Computed effective electron mass and band gap in crystals that contain sulfur

For this exercise I calculated the effective electron mass and band gap of 12 crystals that contain sulfur with vdW-DF-C09, running SIESTA 5.4.2, and collected the results in the table below. Before these calculations, I relaxed the crystal structures with a different method, PBEsol. The formula alone fixes the mean atomic mass, so this column does not depend on the calculations.

```
crystal      structure  mean atomic mass (u)  electron mass (mₑ)  band gap (eV)
Li2H6SeSO10         P1                    15               0.889           4.01
Na2H6SeSO10         P1                    16               0.890           3.97
K2S               Pnma                    37               0.314           2.39
Na2S              Pnma                    26               0.249           2.23
Ag2H6SeSO10         P1                    25               0.600           1.64
Rb2S              Pnma                    68               0.285           2.06
Cd6TeSe3S2          Cm                    92               0.073           0.70
ZnS             P6_3mc                    49               0.175           2.40
Zn5Te4S            R3m                    87               0.125           0.68
Cs2S              Pnma                    99               0.290           2.22
Li2S              Pnma                    15               0.803           3.85
LaLuMgS4          I4mm                    67               0.680           1.57
```

A higher mean atomic mass tends to come with a smaller effective electron mass here, although the pattern is not strict. Not every pair fits. The effective electron mass of Cs2S is larger than that of ZnS (0.290 mₑ against 0.175 mₑ), although the mean atomic mass of Cs2S is higher (99 u against 49 u).

If I take only the 3 crystals that contain oxygen, the mean effective electron mass is 0.793 mₑ. Without them it is 0.333 mₑ. The series Li2S 0.803 mₑ, Na2S 0.249 mₑ, K2S 0.314 mₑ, Rb2S 0.285 mₑ, Cs2S 0.290 mₑ replaces one element by the next ones down its group. The effective electron mass does not rise or fall consistently along it.